### Table of volume per atom and density for crystals of space group P4/mmm

Here are calculated volume per atom and density for 14 crystals of space group P4/mmm. The calculations were done with PBEsol in SIESTA. The mean atomic mass column comes from the chemical formula alone.

| crystal | mean atomic mass (u) | volume per atom (Å³) | density (g/cm³) |
|---|---|---|---|
| TaCu | 122 | 14.426 | 14.1 |
| Al2PtRh | 88 | 13.862 | 10.5 |
| VMo7 | 90 | 15.118 | 9.9 |
| Ba2TaRuO6 | 65 | 13.178 | 8.2 |
| KLaTa2O6 | 64 | 12.936 | 8.2 |
| Al4Co2NiPt | 60 | 12.234 | 8.1 |
| La4BiSbO4 | 95 | 22.789 | 6.9 |
| OsTcO6 | 48 | 13.053 | 6.1 |
| Ca2ZrTaO6 | 45 | 13.189 | 5.6 |
| CaHfSO2 | 57 | 16.675 | 5.6 |
| Sr3Ti2NbO9 | 40 | 12.221 | 5.4 |
| MgSnSe2 | 75 | 24.198 | 5.2 |
| BaNa2NCl | 47 | 23.820 | 3.2 |
| CsNaCl2 | 57 | 34.419 | 2.7 |

Where the density is higher, the mean atomic mass is usually higher too. OsTcO6 does not fit the trend. Compared with MgSnSe2, its density is higher (6.1 g/cm³ against 5.2 g/cm³), while its mean atomic mass is lower (48 u against 75 u). Although the atoms of MgSnSe2 are heavier than those of OsTcO6, MgSnSe2 has the lower density, because its volume per atom is larger (24.198 Å³ against 13.053 Å³). Since density is mean atomic mass divided by volume per atom, this fully accounts for it. I also found Ca2ZrTaO6 and CsNaCl2 going against it. With 5.6 g/cm³ against 2.7 g/cm³, Ca2ZrTaO6 has a higher density than CsNaCl2, while its mean atomic mass of 45 u is lower than that of CsNaCl2, which is 57 u. Volume per atom: 34.419 Å³ for CsNaCl2, 13.189 Å³ for Ca2ZrTaO6. This is why CsNaCl2 ends up less dense despite its heavier atoms. Density is mass per atom divided by volume per atom, and the volume ratio wins. The 4 crystals that contain tantalum have a mean density of 9.0 g/cm³. The others average 6.4 g/cm³. Of all entries, TaCu has the highest density, at 14.1 g/cm³, and CsNaCl2 has the lowest, at 2.7 g/cm³.